For 18 crystals of three elements, the densities of states near the Fermi level were calculated with rev-vdW-DF2. The program used was CP2K. The table below shows the results. All structures had first been relaxed with PBE. The properties were then calculated with another method. The column with the mean atomic mass was not calculated. It is obtained from the formula of each crystal.

| crystal | structure | mean atomic mass (u) | DOS within 0.2 eV of the Fermi level (states/eV per atom) |
|---|---|---|---|
| MoSiC2 | P6_3mc | 37.01 | 0.348 |
| TiAl6Mo | C2/m | 38.21 | 0.243 |
| Mg6GaSb | P-6m2 | 42.16 | 0.401 |
| TiNbSi4 | F222 | 42.19 | 0.262 |
| InBP2 | R3m | 46.89 | 0.054 |
| LiSc2Ga2 | P4/mbm | 47.26 | 0.752 |
| TaNbAl6 | C2/m | 54.47 | 0.139 |
| SiGe2Sn | P3m1 | 73.01 | 0.078 |
| TaNbN2 | Pmc2_1 | 75.47 | 0.292 |
| TaMoN2 | P6_3/mmc | 76.23 | 0.272 |
| TaWSi4 | C2/m | 79.52 | 0.238 |
| Ta3NbC4 | P4/mmm | 85.47 | 0.334 |
| Cd3TeS2 | P-3m1 | 88.16 | 0.192 |
| Hf3BC2 | I4/mmm | 95.05 | 0.272 |
| Cd2PI | R-3m | 95.67 | 0.212 |
| TaW2N3 | P-6m2 | 98.44 | 0.431 |
| GaIn6Sb | P-6m2 | 110.05 | 0.537 |
| InAuSe | Cmme | 130.25 | 0.211 |

There is no clear trend linking the mean atomic mass to the density of states near the Fermi level in this set of crystals. The mean density of states near the Fermi level is 0.563 states/eV per atom for the 3 crystals that contain gallium and 0.239 states/eV per atom for the crystals that do not.